## A survey of mean nearest-neighbour distance, density, formation energy and maximum atomic spin moment in crystals of space group P-6m2

The table below lists the mean nearest-neighbour distance, density, formation energy and maximum atomic spin moment of 6 crystals of space group P-6m2, all calculated with PBE+D3(BJ) in GPAW 26.7.0.

| crystal | mean nearest-neighbour distance (Å) | density (g/cm³) | formation energy (eV/atom) | max. spin moment of an atom (μB) |
|---|---|---|---|---|
| VMoS4 | 2.37 | 4.50 | -1.007 | 0.682 |
| VMo3S8 | 2.39 | 4.83 | -1.013 | 0.718 |
| Ti2ReWS8 | 2.41 | 5.66 | -0.986 | 0.369 |
| Ti3ReS8 | 2.41 | 4.53 | -1.070 | 0.140 |
| TiV3Se4S4 | 2.42 | 4.86 | -0.914 | 0.823 |
| MnCdAsCl | 2.62 | 4.69 | -0.178 | 4.281 |

On the whole, the formation energy is higher in crystals whose maximum atomic spin moment is larger, although not in every case. A counterexample is provided by VMo3S8 and Ti2ReWS8. With a maximum atomic spin moment of 0.718 μB, VMo3S8 lies above Ti2ReWS8 at 0.369 μB, but its formation energy, at -1.013 eV/atom, is lower than the -0.986 eV/atom found for Ti2ReWS8.